Computed values of the shear modulus and maximum zone-centre phonon frequency without LO shift are given for 9 crystals that contain germanium. We used PET-OMat-S within UPET. The mean atomic mass column requires no calculation. The formula alone determines it.

| crystal | shear modulus (GPa) | max. phonon at Γ, no LO shift (cm⁻¹) | mean atomic mass (u) |
|---|---|---|---|
| ZnGeB2C (Pmn2_1) | 52.5 | 1187.96 | 34.33 |
| Si3GeC2 (Pm) | 91.2 | 774.09 | 30.15 |
| Nb3Ni3Si2GeSn (Pm) | 53.2 | 454.57 | 70.23 |
| Co3Ge2S2 (R-3m) | 63.9 | 440.18 | 55.17 |
| V2Si3Ge (C2) | 122.2 | 437.40 | 43.13 |
| CoNi2Si2Ge (Pm) | 61.0 | 394.71 | 50.85 |
| Pd5IrSi2Ge (Amm2) | 47.0 | 390.09 | 94.79 |
| CoCuGe2 (Pnnm) | 39.6 | 305.79 | 66.93 |
| ZrTiGe2 (Pmn2_1) | 62.4 | 270.63 | 71.09 |

- Crystals with a higher mean atomic mass tend to have a lower maximum zone-centre phonon frequency without LO shift. The trend is not strict.
- An exception appears for Nb3Ni3Si2GeSn and CoNi2Si2Ge. Their mean atomic masses are 70.23 u and 50.85 u, so the mean atomic mass of Nb3Ni3Si2GeSn is higher. Their maximum zone-centre phonon frequencies without LO shift are 454.57 cm⁻¹ and 394.71 cm⁻¹, so the maximum zone-centre phonon frequency without LO shift of Nb3Ni3Si2GeSn is higher.
- The maximum zone-centre phonon frequency without LO shift spans from 270.63 cm⁻¹ for ZrTiGe2 to 1187.96 cm⁻¹ for ZnGeB2C.